All values in this table were calculated with PBEsol, using GPAW 26.7.0. It covers the maximum shift of a host atom and outward shift of the neighbours of 12 caesium vacancies.

```
crystal     crystal structure                                                     defect  max. shift of a host atom (Å)  mean outward shift of neighbours (Å)
Cs2SiAs2                 Ibam                               Cs vacancy, cell of 29 atoms                            0.3                                -0.057
Cs2SnI3Cl3                R3m                 Cs vacancy (site 1 of 2), cell of 35 atoms                            0.3                                 0.114
Cs3I2Br                  Cmmm  Cs vacancy (next to 4 Br, 6 Cs and 4 I), cell of 23 atoms                            0.3                                 0.001
CsTlICl                  P4mm                               Cs vacancy, cell of 31 atoms                            0.2                                 0.120
Cs4LiFeBr8             P4/mmm                               Cs vacancy, cell of 27 atoms                            0.2                                 0.104
CsF                 rock salt                               Cs vacancy, cell of 31 atoms                            0.2                                 0.181
CsCl                rock salt                               Cs vacancy, cell of 31 atoms                            0.2                                 0.169
Cs2AgBiF6               Fm-3m                               Cs vacancy, cell of 29 atoms                            0.2                                 0.104
Cs2Rb                    Fmmm                               Cs vacancy, cell of 26 atoms                            0.2                                -0.065
Cs2MnF6                 Fm-3m                               Cs vacancy, cell of 35 atoms                            0.1                                 0.086
CsK3IBr3                Pm-3m                               Cs vacancy, cell of 31 atoms                            0.1                                -0.014
Cs2PtI6                 Fm-3m                               Cs vacancy, cell of 35 atoms                            0.0                                 0.011
```

Across these crystals, the outward shift of the neighbours gave no useful indication of the maximum shift of a host atom.